## Computed volumes per atom across crystals of space group C2/m

The values below are volumes per atom of 11 crystals of space group C2/m, computed with PBEsol as implemented in VASP. The mean atomic mass is not a calculated result but follows from the formula.

| crystal | volume per atom (Å³) | mean atomic mass (u) |
|---|---|---|
| InCu7O4 | 13.9 | 52.0 |
| Cu5Au2 | 13.1 | 101.7 |
| Pb6Te3Se2S | 30.3 | 151.3 |
| Ga3In5 | 22.9 | 97.9 |
| Mg2SiGeO6 | 8.7 | 24.5 |
| Li4AgF5 | 9.7 | 23.1 |
| Zr2Ta3C5 | 11.6 | 78.5 |
| Al2CuRh | 13.5 | 55.1 |
| Mn2Fe5Co | 10.8 | 56.0 |
| CrPdO2 | 10.8 | 47.6 |
| CoPd5 | 14.0 | 98.5 |

The largest volume per atom in the table belongs to Pb6Te3Se2S (30.3 Å³), the smallest to Mg2SiGeO6 (8.7 Å³). Crystals with a higher mean atomic mass mostly have a larger volume per atom as well, though not without exception. Compare Zr2Ta3C5 and InCu7O4: the mean atomic mass is 78.5 u for Zr2Ta3C5 and 52.0 u for InCu7O4, yet the volume per atom of Zr2Ta3C5, 11.6 Å³, is smaller than that of InCu7O4, 13.9 Å³. Almost the same mean atomic mass (97.9 u for Ga3In5, 98.5 u for CoPd5) goes with a clearly different volume per atom (22.9 Å³ against 14.0 Å³).